Volume per atom, maximum atomic spin moment and formation energy across a set of crystals that contain tellurium

We calculated the volume per atom, maximum atomic spin moment and formation energy of 8 crystals that contain tellurium with PBE+U, using VASP 6.6.1. The results are shown in the table below. We should keep in mind that the mean atomic mass is not a calculated result. It is simply read off from the formula. One point to remember is that some of these crystals exist only on paper. Calculations of this kind do not show whether they can all be made.

```
crystal,volume per atom (Å³),max. spin moment of an atom (μB),formation energy (eV/atom),mean atomic mass (u)
Li2Mn3TeO8 (P6_3mc),11.22,4.2,-2.01,31.0
Li4FeTe3O12 (P2),11.33,4.3,-1.81,32.9
Na4NiTeO6 (P-1),11.95,1.8,-1.81,31.2
MnPb2TeO6 (I4/mmm),13.73,4.6,-1.65,69.3
Ba2CrTeO6 (R-3m),15.12,3.0,-2.47,55.0
Mn3Tl2Te6O18 (P-1),16.54,4.6,-1.54,56.1
Mn2TeSe2O8 (C2/c),16.86,4.6,-1.61,40.3
K2FeTe2O6 (C2/m),17.71,3.8,-1.70,44.1
```

The formation energy spans a range from -2.47 eV/atom for Ba2CrTeO6 up to -1.54 eV/atom for Mn3Tl2Te6O18. These are the lowest and highest values in the table. Comparing any two crystals in the table, the one with the larger maximum atomic spin moment will usually have the higher formation energy too. This is a general pattern rather than a rule without exceptions. One exception is given by Li2Mn3TeO8 and Na4NiTeO6, with values of maximum atomic spin moment of 4.2 μB and 1.8 μB and values of formation energy of -2.01 eV/atom and -1.81 eV/atom. Here the crystal with the larger maximum atomic spin moment, Li2Mn3TeO8, has the lower formation energy.